Band gap and density of selected crystals that contain gallium

Using VASP at the PBEsol level, the band gap and density were obtained for 15 crystals that contain gallium. They are listed below. The mean atomic mass is not a calculated result. It follows from the formula.

<table>
<tr><th>crystal</th><th>structure</th><th>mean atomic mass (u)</th><th>band gap (eV)</th><th>density (g/cm³)</th></tr>
<tr><td>GaAs</td><td>CsCl type</td><td>72</td><td>0.00</td><td>6.63</td></tr>
<tr><td>Ga3Se</td><td>Cu3Au type</td><td>72</td><td>0.00</td><td>6.00</td></tr>
<tr><td>Ga7ReAs8</td><td>P1</td><td>80</td><td>0.00</td><td>5.85</td></tr>
<tr><td>GaIn7As8</td><td>F-43m</td><td>92</td><td>0.00</td><td>5.56</td></tr>
<tr><td>Ga3AlN4</td><td>Cm</td><td>37</td><td>2.22</td><td>5.45</td></tr>
<tr><td>Ga15InAs16</td><td>I-43m</td><td>74</td><td>0.34</td><td>5.33</td></tr>
<tr><td>AlGa3Sb4</td><td>Amm2</td><td>90</td><td>0.17</td><td>5.23</td></tr>
<tr><td>GaSbAs2</td><td>P-4m2</td><td>85</td><td>0.00</td><td>5.18</td></tr>
<tr><td>Ga8Sb5P3</td><td>R3m</td><td>79</td><td>0.00</td><td>5.18</td></tr>
<tr><td>GaAlN2</td><td>P-4m2</td><td>31</td><td>2.79</td><td>4.75</td></tr>
<tr><td>GaAlN2</td><td>Cm</td><td>31</td><td>2.93</td><td>4.74</td></tr>
<tr><td>GaIn3P4</td><td>P-43m</td><td>67</td><td>0.76</td><td>4.65</td></tr>
<tr><td>ScGaI6</td><td>P-1</td><td>110</td><td>1.24</td><td>4.52</td></tr>
<tr><td>GaAlAs2</td><td>Pc</td><td>62</td><td>0.77</td><td>4.50</td></tr>
<tr><td>Al3GaO6</td><td>Cm</td><td>25</td><td>3.70</td><td>4.24</td></tr>
</table>

The band gap tends to fall as the density rises. The tendency does not hold for Ga3AlN4 and GaSbAs2. Although Ga3AlN4 has the higher density of the two (5.45 g/cm³, 5.18 g/cm³), its band gap of 2.22 eV is larger than the 0.00 eV of GaSbAs2. The mean band gap is 2.65 eV over the 3 crystals that contain nitrogen and 0.58 eV over the remainder.